This table covers 10 films with (001) faces that contain germanium. The columns give work function and density of states near the Fermi level, calculated with LDA in VASP 6.6.1. These calculations start from structures relaxed with another method, PBEsol.

| crystal | crystal structure | film | work function (eV) | DOS within 0.2 eV of the Fermi level (states/eV per atom) |
|---|---|---|---|---|
| TiSiGe(001) | C2/c | 10.8 Å | 4.2 | 0.7 |
| Ta3Si4Ge2(001) | C222 | 19.9 Å | 4.5 | 0.5 |
| Ta3Si2Ge4(001) | C222 | 20.0 Å | 4.6 | 0.6 |
| NiGe(001) | – | 12 Å, Ge at the surface | 4.6 | 0.5 |
| CoNiSiGe(001) | P2_1/m | 17.6 Å | 4.7 | 0.5 |
| Ni2SiGe(001) | P2_1/m | 17.0 Å | 4.7 | 0.3 |
| NiPdSiGe(001) | P2_1/m | 6.0 Å | 4.7 | 0.5 |
| RhGe(001) | Pnma | 12.9 Å | 4.8 | 0.5 |
| IrGe(001) | – | 9 Å, Ge at the surface | 4.8 | 0.4 |
| NiPd2RuGe2(001) | P-4m2 | 6.4 Å | 5.0 | 1.1 |

The density of states near the Fermi level is highest for NiPd2RuGe2(001) (1.1 states/eV per atom) and lowest for Ni2SiGe(001) (0.3 states/eV per atom). No clear link between the work function and the density of states near the Fermi level appears here.